Table of work function and density of states near the Fermi level for films with (11-20) faces

Below are 6 films with (11-20) faces. We calculated their work function and density of states near the Fermi level with WC, using Quantum ESPRESSO. The structures used here come from an earlier relaxation with PBE, which is another method.

```
crystal        crystal structure    film  work function (eV)  DOS within 0.2 eV of the Fermi level (states/eV per atom)
In(11-20)                   R-3m   9.0 Å                 3.7                                                      0.474
NbN(11-20)               WC type   8.9 Å                 4.2                                                      0.554
Re(11-20)                    hcp   9.7 Å                 4.5                                                      0.708
WN(11-20)                WC type  14.4 Å                 4.6                                                      0.519
PdTe(11-20)            NiAs type  10.5 Å                 4.7                                                      0.572
WSi3C4(11-20)               P3m1   7.8 Å                 4.8                                                      0.269
```

Of all crystals in the table, Re(11-20) has the highest density of states near the Fermi level (0.708 states/eV per atom). WSi3C4(11-20) has the lowest density of states near the Fermi level (0.269 states/eV per atom). Density of states near the Fermi level and work function seem unrelated in this set of crystals. Neither follows the other in a clear way.